The Fermi velocity and density of states near the Fermi level below were calculated for 12 crystals of three elements with PBE, using Quantum ESPRESSO. Structures come from an earlier relaxation with PBEsol. Mean atomic mass is fixed by the formula and is not a result of the calculations.

| crystal | structure | mean Fermi velocity (×10⁵ m/s) | mean atomic mass (u) | DOS within 0.2 eV of the Fermi level (states/eV per atom) |
|---|---|---|---|---|
| TaNbMo2 | Heusler | 8.1 | 116.44 | 0.586 |
| ZrAlN2 | P-3m1 | 7.0 | 36.55 | 0.242 |
| CoAuSn2 | P-3m1 | 6.3 | 123.33 | 0.546 |
| TaNbMo2 | Cmm2 | 6.1 | 116.44 | 0.644 |
| ZrWN2 | P-6m2 | 6.1 | 75.77 | 0.389 |
| CoNiSn2 | P-3m1 | 5.7 | 88.76 | 0.605 |
| TiNbMo2 | Heusler | 5.1 | 83.17 | 1.089 |
| WSiGe | I4mm | 5.0 | 94.85 | 0.157 |
| NiWMo2 | Cmm2 | 4.6 | 108.61 | 0.778 |
| MnCoRu2 | P3m1 | 3.3 | 79.00 | 1.181 |
| AlFe2Si | Heusler | 3.2 | 41.69 | 0.766 |
| Fe2CoNi | R-3m | 2.5 | 57.33 | 1.179 |

A higher density of states near the Fermi level tends to go with a lower Fermi velocity. Compare TaNbMo2 (Heusler) and WSiGe: the density of states near the Fermi level of TaNbMo2 (Heusler) is higher (0.586 states/eV per atom against 0.157 states/eV per atom), but its Fermi velocity is higher (8.1 ×10⁵ m/s against 5.0 ×10⁵ m/s). TiNbMo2 and AlFe2Si are another exception: TiNbMo2 has the higher density of states near the Fermi level (1.089 states/eV per atom against 0.766 states/eV per atom), but its Fermi velocity is higher (5.1 ×10⁵ m/s against 3.2 ×10⁵ m/s). Crystals that contain niobium (3 in the table) average 6.4 ×10⁵ m/s in Fermi velocity, the rest 4.9 ×10⁵ m/s. At 8.1 ×10⁵ m/s, the Fermi velocity of TaNbMo2 (Heusler) is the highest in the table. At 2.5 ×10⁵ m/s, that of Fe2CoNi is the lowest.